Effective hole mass and minimum direct gap of crystals that contain scandium

This memo reports effective hole mass and minimum direct gap for 7 crystals that contain scandium. All values come from r2SCAN+rVV10 calculations in VASP 6.6.1. A prior PBE+D3(BJ) relaxation fixes the structures used here.

\begin{tabular}{lrrr}
\hline
crystal & structure & hole mass (mₑ) & minimum direct gap (eV) \\
\hline
ScSb3Te4Se2 & Pm & 0.144 & 0.768 \\
ScBiTeSe2 & R3m & 0.234 & 1.272 \\
ScInTeSe2 & R3m & 0.360 & 1.552 \\
ScAsTeSe2 & R3m & 0.408 & 0.878 \\
Sc2Se3 & R-3m & 0.682 & 2.064 \\
ScAl2BN4 & Cm & 0.891 & 2.413 \\
ScCl3 & R-3 & 1.640 & 4.283 \\
\hline
\end{tabular}

The effective hole mass and the minimum direct gap mostly increase together across the table. One exception is ScAsTeSe2 compared with ScBiTeSe2. Its effective hole mass is larger (0.408 mₑ against 0.234 mₑ), while its minimum direct gap is smaller (0.878 eV against 1.272 eV). The 4 crystals that contain tellurium have a mean minimum direct gap of 1.117 eV, the others 2.920 eV.